Overview of volume per atom, Debye temperature and minimum optical phonon frequency in crystals of three elements

This table collects calculated volume per atom, Debye temperature and minimum optical phonon frequency for 16 crystals of three elements, obtained with MEAM in LAMMPS. Mean atomic masses are taken from the formulas, while all other values are calculated.

```
crystal            mean atomic mass (u)  volume per atom (Å³)  elastic Debye temperature (K)  min. optical phonon at Γ (cm⁻¹)
MnFe2Co (C2/m)                    56.39                  11.7                         430.54                            74.77
Fe8Co7Ni (P4/mmm)                 57.37                  11.7                         450.64                            61.40
MnFe2Co3 (Cmmm)                   57.24                  11.6                         428.07                            72.62
MnFeNi2 (C2/m)                    57.04                  11.6                         416.60                           134.65
MnFeCo2 (Imm2)                    57.16                  11.5                         374.63                            73.24
CrFeNi2 (P4mm)                    56.31                  11.5                         398.58                           122.11
Fe2CoNi (P2/m)                    57.33                  11.4                         399.18                            67.41
MnFe3Ni8 (C2/m)                   57.67                  11.3                         457.63                           115.79
MnFe4Ni11 (Cm)                    57.75                  11.3                         455.71                            74.86
MnFeNi6 (Fm-3m)                   57.87                  11.3                         441.35                           134.66
FeCoNi2 (Cmmm)                    58.04                  11.3                         461.97                           123.38
MnFe2Ni9 (P4/mmm)                 57.91                  11.3                         470.33                           103.48
FeCoNi2 (P4mm)                    58.04                  11.2                         438.19                           116.45
MnCo4Ni3 (P-4m2)                  58.34                  11.1                         451.06                           146.56
FeCo4Ni3 (P3m1)                   58.46                  11.1                         472.27                            56.82
FeCo7Ni8 (Fmmm)                   58.62                  11.1                         485.56                           137.38
```

The highest Debye temperature in the table belongs to FeCo7Ni8 (485.56 K), the lowest to MnFeCo2 (374.63 K). As a tendency, the mean atomic mass grows with the Debye temperature across these crystals. Compare MnFe3Ni8 and FeCoNi2 (P4mm): the Debye temperature is 457.63 K for MnFe3Ni8 and 438.19 K for FeCoNi2 (P4mm), yet the mean atomic mass of MnFe3Ni8, 57.67 u, is lower than that of FeCoNi2 (P4mm), 58.04 u.